Using SIESTA, the maximum gap near the Fermi level and maximum atomic spin moment of 6 point defects in crystals that contain hafnium were calculated with LDA. The results are tabulated below. The geometries used here were obtained from an earlier relaxation with PBE+D3(BJ).

```
crystal,crystal structure,defect,max. gap near the Fermi level (eV),max. spin moment of an atom (μB)
HfCl4,P2/c,"Se-doped, cell of 30 atoms",2.439,0.722
HfTiCl8,P2,"Nb-doped, cell of 40 atoms",2.303,0.631
ZrHfN2Cl2,R3m,"Zr vacancy, cell of 23 atoms",2.107,0.431
HfNCl,R-3m,"Hf vacancy, +1.6% biaxial strain in the (0001) plane, cell of 23 atoms",2.114,0.388
HfSnS4,P3m1,6.25% P,0.615,0.388
ZrHfS4,P-3m1,"S vacancy (site 4 of 4), cell of 35 atoms",0.513,0.000
```

The largest maximum gap near the Fermi level in the table is found for Se-doped HfCl4 (2.439 eV), the smallest for the S vacancy in ZrHfS4 (0.513 eV). In general, the maximum gap near the Fermi level is larger where the maximum atomic spin moment is larger. An exception is seen for the Zr vacancy in ZrHfN2Cl2 and the Hf vacancy in HfNCl: the Zr vacancy in ZrHfN2Cl2 has the larger maximum atomic spin moment of the two (0.431 μB against 0.388 μB), yet its maximum gap near the Fermi level is smaller (2.107 eV against 2.114 eV).